Below are calculated minimum optical phonon frequency, minimum direct gap and maximum zone-centre phonon frequency without LO shift for 7 crystals of two elements. The values come from PBE+D3(BJ)-ATM calculations run in the unnamed plane-wave code.

| crystal | structure | min. optical phonon at Γ (cm⁻¹) | minimum direct gap (eV) | max. phonon at Γ, no LO shift (cm⁻¹) |
|---|---|---|---|---|
| GaN | P6_3/mmc | -354.6 | 1.339 | 647.32 |
| As2O3 | P-3m1 | -229.8 | 1.690 | 474.53 |
| Sb2O3 | P-3m1 | -150.2 | 0.790 | 434.74 |
| GaN | wurtzite | 135.6 | 1.829 | 672.06 |
| Y2O3 | P-3m1 | 136.7 | 4.546 | 495.03 |
| AlN | P6_3/mmc | 246.3 | 3.425 | 694.43 |
| BN | wurtzite | 473.2 | 8.298 | 1118.97 |

Of all entries, the minimum direct gap is largest for BN, at 8.298 eV, and smallest for Sb2O3, at 0.790 eV. A larger minimum direct gap mostly goes with a higher minimum optical phonon frequency. Compare GaN (P6_3/mmc) and Sb2O3: minimum direct gap 1.339 eV and 0.790 eV, minimum optical phonon frequency -354.6 cm⁻¹ and -150.2 cm⁻¹. Despite the larger minimum direct gap, GaN (P6_3/mmc) has the lower minimum optical phonon frequency.

Phonon frequencies listed as negative are imaginary. Where they occur, the structure is not stable as given.